Elastic constant C33, elastic constant C11 and elastic constant C12 across crystals of space group P-3m1

The rows hold 18 crystals of space group P-3m1. Their elastic constant C33, elastic constant C11 and elastic constant C12 are calculated values, obtained with PET-OMat-S in UPET 0.3.1. Mean atomic masses follow from the formulas. They are not results of the calculations.

| crystal | C33 (GPa) | C11 (GPa) | C12 (GPa) | mean atomic mass (u) |
|---|---|---|---|---|
| LaScO3 | 149 | 147.96 | 181 | 46 |
| TiTa2CN2 | 398 | 453.75 | 190 | 75 |
| TiAlWC | 312 | 286.59 | 70 | 68 |
| Hf5TaSi2C4 | 341 | 330.28 | 106 | 98 |
| Co6Ir | 338 | 343.65 | 124 | 78 |
| Na4PdPtC4 | 372 | 50.27 | 20 | 44 |
| Fe3Co2Pt | 314 | 272.34 | 130 | 80 |
| ZrAlN2 | 665 | 451.32 | 99 | 37 |
| TaRu9W2 | 544 | 508.45 | 185 | 122 |
| HgPd2Se3 | 52 | 78.74 | 35 | 108 |
| Cd2SnS3 | 93 | 97.73 | 44 | 73 |
| NaLi2LaBi2 | 54 | 72.64 | 14 | 99 |
| YZn2Si2 | 113 | 137.00 | 41 | 55 |
| CaV2As2 | 129 | 115.57 | 65 | 58 |
| Ti2VCN2 | 484 | 504.27 | 149 | 31 |
| LuMn2Sb2 | 47 | 85.75 | 59 | 106 |
| ZrRu2N3 | 379 | 533.81 | 227 | 56 |
| Co2Ni9Pt | 367 | 347.35 | 135 | 70 |

Sort the rows by elastic constant C11, and the elastic constant C33 mostly rises along with it. Exceptions exist. Take LaScO3: its elastic constant C11, 147.96 GPa, is higher than that of Na4PdPtC4, 50.27 GPa. Yet its elastic constant C33, 149 GPa, is lower than that of Na4PdPtC4, 372 GPa. Here too the tendency fails. The elastic constant C11 of ZrRu2N3 (533.81 GPa) is higher than that of ZrAlN2 (451.32 GPa), but the elastic constant C33 of ZrRu2N3 (379 GPa) is lower than that of ZrAlN2 (665 GPa).

A calculation like this says nothing about synthesis. Some of these crystals exist only on paper.